Crystals of two elements: mean nearest-neighbour distance and degree of spin polarisation near the Fermi level

The table lists the mean nearest-neighbour distance and degree of spin polarisation near the Fermi level of 8 crystals of two elements, as calculated with PBE in CP2K.

```
crystal            mean nearest-neighbour distance (Å)  degree of spin polarisation (%)
RuRe (CsCl type)                                 2.672                             7.29
TaCo (WC type)                                   2.648                            25.80
TiS (zinc blende)                                2.367                            52.68
CoH (rock salt)                                  1.853                            58.80
NiCu (R-3m)                                      2.518                            65.64
FePd (NiAs type)                                 2.689                            66.60
MnAl (CsCl type)                                 2.546                            71.84
AlFe (CsCl type)                                 2.487                            79.10
```

The mean nearest-neighbour distance and the degree of spin polarisation near the Fermi level vary largely independently of each other in the table. Nearly equal mean nearest-neighbour distance (2.672 Å for RuRe, 2.689 Å for FePd) does not imply similar degree of spin polarisation near the Fermi level here, as the values of 7.29 % and 66.60 % show.